# Summary of change in volume per atom and distance to the site's neighbours for point defects in crystals that contain germanium

The table below gives the calculated change in volume per atom and distance to the site's neighbours of 17 point defects in crystals that contain germanium, obtained with MACE-MPA-0 in MACE 0.3.16.

| crystal | crystal structure | defect | change in volume (%) | mean distance to neighbours (Å) |
|---|---|---|---|---|
| Si2Ge3Sn2C | R3m | Bi-doped, cell of 32 atoms | 2.45 | 2.701 |
| Si3GeO8 | P1 | Al-doped, cell of 24 atoms | 4.06 | 1.752 |
| SiGe3O8 | Cmmm | N-doped, cell of 24 atoms | 0.90 | 1.859 |
| Si3Ge | Cm | As-doped, cell of 24 atoms | -0.36 | 2.463 |
| Si2Ge2SnC | P3m1 | Al-doped, cell of 36 atoms | -2.21 | 1.914 |
| Sc2Ge2O7 | C2/m | P-doped, cell of 33 atoms | 3.77 | 2.169 |
| Si2Ge | P3m1 | 12.5% P | -1.52 | 2.364 |
| SiGe | zinc blende | In-doped, cell of 54 atoms | 1.16 | 2.589 |
| Mg4SiGeO8 | P3m1 | 25% Ag | 7.60 | 2.396 |
| V3Ge | Pm-3n | Sn-doped, cell of 32 atoms | 1.98 | 2.742 |
| Mg2GeSnO6 | R3 | Sb-doped, cell of 40 atoms | -0.01 | 2.031 |
| Si5Ge | Cm | 25% Sb | 1.56 | 2.591 |
| BaGeB2O6 | R-3 | 12.5% Al | 2.46 | 1.778 |
| Si3Ge7C6 | Cm | 8.33% P | 3.41 | 2.332 |
| SiGeSn2 | P3m1 | As-doped, cell of 32 atoms | -1.13 | 2.642 |
| ZnGeAs2 | I-42d | Si-doped, cell of 32 atoms | -0.58 | 2.387 |
| SiGeO4 | Pnc2 | V-doped, cell of 24 atoms | 1.02 | 1.942 |

The change in volume per atom and the distance to the site's neighbours do not appear to be related here in any clear way. The change in volume per atom hardly separates Bi-doped Si2Ge3Sn2C (2.45 %) from BaGeB2O6 with 12.5% Al (2.46 %), yet their distances to the site's neighbours are 2.701 Å and 1.778 Å.